## Shear modulus and minimum optical phonon frequency of crystals of space group C2/m

The shear modulus and minimum optical phonon frequency below are computed values. We got them with SevenNet-0 in SevenNet, for 19 crystals of space group C2/m.

\begin{tabular}{lrr}
\hline
crystal & shear modulus (GPa) & min. optical phonon at Γ (cm⁻¹) \\
\hline
La4PClO4 & 18.69 & 39.0 \\
TiCu & 21.55 & 25.6 \\
Sc8P3I3 & 22.81 & 50.7 \\
TaCd2N3 & 24.03 & -72.2 \\
TaNbAl2Se8 & 25.37 & -91.3 \\
Ti3SiSe8 & 28.15 & -104.9 \\
ScIn2Cu3O6 & 29.61 & 49.8 \\
SrZrC4 & 29.63 & 101.9 \\
Ti2CuMo9 & 32.41 & 76.3 \\
Al5NiCu2Rh2 & 32.47 & 79.6 \\
Sr4IrRuO8 & 40.14 & 39.5 \\
Zr6Al2CO & 44.71 & 80.8 \\
LaYCo4P4 & 46.60 & 76.5 \\
MgTiO3 & 49.34 & 111.5 \\
AlGa2Cu3O6 & 53.62 & 63.0 \\
Cu2PtRh & 56.01 & 101.8 \\
HfNbIr2O8 & 62.76 & 60.7 \\
Al2Ga2SiO8 & 90.32 & 105.5 \\
Sc6GaInN8 & 103.63 & 113.7 \\
\hline
\end{tabular}

Put the minimum optical phonon frequency next to the shear modulus. Mostly, when one goes up, so does the other. But look at SrZrC4 and HfNbIr2O8. SrZrC4 has the higher minimum optical phonon frequency, 101.9 cm⁻¹ against 60.7 cm⁻¹. Yet its shear modulus is lower: 29.63 GPa against 62.76 GPa. MgTiO3 and Sc6GaInN8 have nearly equal minimum optical phonon frequencies, 111.5 cm⁻¹ and 113.7 cm⁻¹. Their shear moduli differ clearly, 49.34 GPa and 103.63 GPa. Which crystal has the highest shear modulus? That's Sc6GaInN8, at 103.63 GPa. The lowest belongs to La4PClO4, at 18.69 GPa. Average the shear modulus over the 3 crystals that contain gallium. You get 82.52 GPa. Over the rest, 35.27 GPa.

Let's read the phonon table. Any frequency below zero is an imaginary frequency. When one shows up, this form of the structure is not stable.